### On the band gap and effective electron mass of crystals that contain oxygen

For 6 crystals that contain oxygen, the band gap and effective electron mass were calculated with LAK, using VASP 6.6.1. The results are collected in the following table. Before these calculations, the structures had been relaxed with a different method, PBE.

| crystal | band gap (eV) | electron mass (mₑ) |
|---|---|---|
| YAlO3 (R-3c) | 5.80 | 1.03 |
| Al3BiO6 (R3) | 3.38 | 0.66 |
| TiGeO4 (Pnc2) | 2.96 | 1.47 |
| Na3SbO4 (P2/c) | 2.79 | 0.39 |
| Na6BiSbO8 (P2) | 1.65 | 0.47 |
| La3Ge2N3O4 (I-4m2) | 1.03 | 0.32 |

The largest effective electron mass in the table was that of TiGeO4, 1.47 mₑ, and the smallest was that of La3Ge2N3O4, 0.32 mₑ. Crystals with a larger effective electron mass tended to have a larger band gap as well. An exception was found in TiGeO4 and YAlO3. Although the effective electron mass was larger for TiGeO4 (1.47 mₑ) than for YAlO3 (1.03 mₑ), the band gap of TiGeO4 was smaller: 2.96 eV against 5.80 eV.